# Crystals of space group P4/nmm: band gaps

The table below lists the band gaps of 9 crystals of space group P4/nmm, calculated with HSE06 in VASP 6.6.1. The crystal structures were relaxed with r2SCAN+rVV10 before these calculations. No calculation is needed for the mean atomic mass, which is determined by the formula.

| crystal | mean atomic mass (u) | band gap (eV) |
|---|---|---|
| SrO | 52 | 4.9 |
| ZnSe | 72 | 2.8 |
| PbO | 112 | 1.9 |
| GeO | 44 | 1.5 |
| AgPbBrO | 103 | 1.2 |
| PbS | 120 | 1.1 |
| PbSe | 143 | 0.7 |
| CuO | 40 | 0.0 |
| CuSe | 71 | 0.0 |

Down one group of the periodic table, with all else unchanged, the band gap decreases at every step: PbO 1.9 eV, PbS 1.1 eV, PbSe 0.7 eV. In this set of crystals, the band gap does not follow the mean atomic mass in any clear way. With almost equal mean atomic mass, 72 u for ZnSe and 71 u for CuSe, the two differ clearly in band gap: 2.8 eV against 0.0 eV.